# Surface energy, density of states near the Fermi level and mean nearest-neighbour distance of films with (111) faces, computed values

Listed here are 6 films with (111) faces together with their surface energy, density of states near the Fermi level and mean nearest-neighbour distance, which were computed with PBE using SIESTA.

| crystal | crystal structure | film | surface energy (J/m²) | DOS within 0.2 eV of the Fermi level (states/eV per atom) | mean nearest-neighbour distance (Å) |
|---|---|---|---|---|---|
| Ir(111) | fcc | 8.9 Å | 2.60 | 1.06 | 2.698 |
| Mg3Sc(111) | Cu3Au type | 10.3 Å | 0.95 | 0.95 | 3.094 |
| Ru(111) | fcc | 8.7 Å | 2.57 | 1.68 | 2.612 |
| Al(111) | fcc | 9.3 Å | 0.93 | 0.48 | 2.843 |
| NiSi2(111) | fluorite | 15.7 Å | 1.10 | 0.33 | 2.350 |
| NiCu3(111) | Cu3Au type | 8.2 Å | 1.85 | 0.54 | 2.503 |

There is a general tendency for the surface energy to be higher in crystals whose density of states near the Fermi level is higher. Mg3Sc(111) and NiSi2(111) go against this: Mg3Sc(111) has the higher density of states near the Fermi level of the two (0.95 states/eV per atom against 0.33 states/eV per atom), yet its surface energy is lower (0.95 J/m² against 1.10 J/m²).